Calculated distance to the site's neighbours and change in volume per atom of point defects in crystals that contain indium

We consider 16 point defects in crystals that contain indium. Their distance to the site's neighbours and change in volume per atom were calculated at the MACE-MPA-0 level with MACE and are listed in the table.

```json
[
  {"crystal": "Sc2InN3", "crystal structure": "I4/mmm", "defect": "Ca-doped, cell of 30 atoms", "mean distance to neighbours (Å)": 2.4059, "change in volume (%)": 2.0},
  {"crystal": "AlIn2As3", "crystal structure": "I-4m2", "defect": "6.67% Te", "mean distance to neighbours (Å)": 2.8184, "change in volume (%)": 1.4},
  {"crystal": "ScAlInN3", "crystal structure": "P3m1", "defect": "Pb-doped, cell of 24 atoms", "mean distance to neighbours (Å)": 2.3964, "change in volume (%)": 2.2},
  {"crystal": "AlGaIn2O6", "crystal structure": "P-6m2", "defect": "16.7% Mg", "mean distance to neighbours (Å)": 2.1634, "change in volume (%)": -1.4},
  {"crystal": "InAs", "crystal structure": "rock salt", "defect": "Cd-doped, cell of 32 atoms", "mean distance to neighbours (Å)": 2.8604, "change in volume (%)": -0.1},
  {"crystal": "Al2GaIn2Sb5", "crystal structure": "Imm2", "defect": "10% Sn", "mean distance to neighbours (Å)": 2.7057, "change in volume (%)": 0.5},
  {"crystal": "AlIn4As3P2", "crystal structure": "R3m", "defect": "25% Cd", "mean distance to neighbours (Å)": 2.5968, "change in volume (%)": 0.5},
  {"crystal": "GaInCu2Se4", "crystal structure": "I-4", "defect": "Ni-doped, cell of 32 atoms", "mean distance to neighbours (Å)": 2.3862, "change in volume (%)": -0.8},
  {"crystal": "AlInAsP", "crystal structure": "Pmn2_1", "defect": "12.5% Sn", "mean distance to neighbours (Å)": 2.5990, "change in volume (%)": -0.2},
  {"crystal": "Sc3InN4", "crystal structure": "P4/mmm", "defect": "C-doped, −2.4% biaxial strain in the (001) plane, cell of 32 atoms", "mean distance to neighbours (Å)": 2.2757, "change in volume (%)": 0.6},
  {"crystal": "Al2GaIn3N6", "crystal structure": "Cm", "defect": "C-doped, cell of 24 atoms", "mean distance to neighbours (Å)": 1.9371, "change in volume (%)": 0.8},
  {"crystal": "In2AuSn2", "crystal structure": "C222", "defect": "Li-doped, cell of 30 atoms", "mean distance to neighbours (Å)": 2.8763, "change in volume (%)": -0.3},
  {"crystal": "MgZnIn4O8", "crystal structure": "F-43m", "defect": "3.12% F", "mean distance to neighbours (Å)": 2.3643, "change in volume (%)": 0.4},
  {"crystal": "In3Au2Sn", "crystal structure": "R-3m", "defect": "25% Cd", "mean distance to neighbours (Å)": 3.0189, "change in volume (%)": 3.0},
  {"crystal": "ScInCu2O4", "crystal structure": "C2/m", "defect": "H-doped, −0.75% biaxial strain in the (001) plane, cell of 32 atoms", "mean distance to neighbours (Å)": 1.5700, "change in volume (%)": 0.1},
  {"crystal": "In5As4P", "crystal structure": "R3m", "defect": "6.25% Ge", "mean distance to neighbours (Å)": 2.6256, "change in volume (%)": 0.1}
]
```

Of all entries, In3Au2Sn with 25% Cd shows the largest distance to the site's neighbours and H-doped ScInCu2O4 the smallest, at 3.0189 Å and 1.5700 Å respectively. The change in volume per atom does not follow the distance to the site's neighbours in any evident way here.

Pb-doped ScAlInN3 and MgZnIn4O8 with 3.12% F have nearly the same distance to the site's neighbours, 2.3964 Å and 2.3643 Å, but clearly different changes in volume per atom, 2.2 % and 0.4 %. The 3 crystals that contain oxygen have a mean distance to the site's neighbours of 2.0326 Å, the others one of 2.5771 Å.